Survey of distance to the site's neighbours, change in volume per atom and density of states near the Fermi level across point defects in crystals that contain carbon

Listed below are the distance to the site's neighbours, change in volume per atom and density of states near the Fermi level of 7 point defects in crystals that contain carbon, as obtained from calculations at the r2SCAN level with VASP.

| crystal | crystal structure | defect | mean distance to neighbours (Å) | change in volume (%) | DOS within 0.4 eV of the Fermi level (states/eV per atom) |
|---|---|---|---|---|---|
| TiMoC | I-4m2 | 25% N | 2.07 | -1.28 | 0.6 |
| Hf4CN2 | I-4m2 | Cl-doped, cell of 35 atoms | 2.49 | 2.71 | 0.4 |
| Ta3NbC2 | P2/m | 12.5% B | 2.22 | 0.70 | 0.3 |
| Hf2Ta3C5 | I4/mmm | 4% O | 2.42 | 0.42 | 0.2 |
| Si3C | R-3m | 4.17% P | 2.13 | 0.27 | 0.2 |
| ZrHfC2 | P4/mmm | P-doped, cell of 32 atoms | 2.47 | 2.59 | 0.1 |
| Si2GeC | P3m1 | 25% Ga | 2.08 | 1.73 | 0.1 |

Crystals with a larger change in volume per atom tend to have a larger distance to the site's neighbours as well, although the trend is not without exceptions. Si2GeC with 25% Ga and Hf2Ta3C5 with 4% O go against this tendency. Si2GeC with 25% Ga has the larger change in volume per atom of the two (1.73 % against 0.42 %). Yet its distance to the site's neighbours is smaller: 2.08 Å against 2.42 Å. The mean change in volume per atom is 1.91 % for the 3 entries that contain hafnium and 0.35 % for all other entries. Cl-doped Hf4CN2 shows the largest change in volume per atom in the set, 2.71 %, while the smallest change in volume per atom, -1.28 %, is found for TiMoC with 25% N.